### Values of volume per atom, maximum zone-centre phonon frequency without LO shift and minimum optical phonon frequency obtained for crystals that contain tellurium

The following table contains the volume per atom, maximum zone-centre phonon frequency without LO shift and minimum optical phonon frequency of 11 crystals that contain tellurium. These values were obtained by calculation with HSE06, run in the unnamed code. The mean atomic mass was determined from the chemical formula and not from the calculations.

| crystal | structure | volume per atom (Å³) | mean atomic mass (u) | max. phonon at Γ, no LO shift (cm⁻¹) | min. optical phonon at Γ (cm⁻¹) |
|---|---|---|---|---|---|
| NbTe | NiAs type | 21.0 | 110.25 | 205.8 | 118.2 |
| Ga3CuP2Te2 | P-4m2 | 23.8 | 73.73 | 353.2 | 50.3 |
| Al2CuAsTe2 | I-4m2 | 26.0 | 74.61 | 374.1 | 57.2 |
| ZnTe | P6_422 | 26.1 | 96.49 | 191.1 | 51.0 |
| Al2TeSeS | Cc | 27.3 | 58.52 | 462.3 | 51.8 |
| GeTe | R3m | 27.6 | 100.11 | 156.4 | 107.1 |
| AlAuTe2 | I-42d | 30.0 | 119.79 | 315.7 | 24.1 |
| LiAl2AgTe4 | I-4 | 30.4 | 84.90 | 329.4 | 42.2 |
| ZrCdCu2Te4 | Aem2 | 30.9 | 105.14 | 232.8 | 26.4 |
| NaGa2AgTe4 | I-4 | 32.6 | 97.59 | 207.3 | 29.2 |
| NaAlTe2 | I-42d | 34.0 | 76.29 | 332.0 | 39.7 |

The table showed a tendency for the minimum optical phonon frequency to be lower in crystals where the volume per atom was larger. This tendency did not hold for GeTe and Ga3CuP2Te2. Although GeTe had the larger volume per atom (27.6 Å³ against 23.8 Å³), its minimum optical phonon frequency of 107.1 cm⁻¹ was higher than the 50.3 cm⁻¹ of Ga3CuP2Te2. The minimum optical phonon frequency ranged from 24.1 cm⁻¹ for AlAuTe2 to 118.2 cm⁻¹ for NbTe. With almost the same volume per atom (27.3 Å³ against 27.6 Å³), Al2TeSeS and GeTe still differed markedly in minimum optical phonon frequency (51.8 cm⁻¹ against 107.1 cm⁻¹).